# Work function and net spin moment per atom in a set of films with (11-20) faces

For 6 films with (11-20) faces, the work function and net spin moment per atom were calculated with PBEsol, using VASP 6.6.1, and the results are collected in the following table. Structural relaxation was carried out beforehand, with PBE.

```
crystal	crystal structure	film	work function (eV)	net moment per atom (μB)
CrSb(11-20)	NiAs type	6.0 Å	4.56	1.52
CoNiRu(11-20)	P3m1	5.2 Å	4.56	0.78
CoRh(11-20)	WC type	8.0 Å	4.51	1.34
NiPd(11-20)	R-3m	5.4 Å	4.81	0.57
CoPt(11-20)	–	8 Å, Co at the surface	4.96	1.15
CdNiSe2(11-20)	R3m	4.1 Å	5.20	0.17
```

In general, a larger net spin moment per atom goes together with a smaller work function. Compare CrSb(11-20) with CoRh(11-20). The net spin moment per atom is larger for CrSb(11-20) (1.52 μB, against 1.34 μB), while the work function of CrSb(11-20) is larger (4.56 eV, against 4.51 eV). Of the crystals listed, CdNiSe2(11-20) has the largest work function, 5.20 eV, and CoRh(11-20) the smallest, 4.51 eV.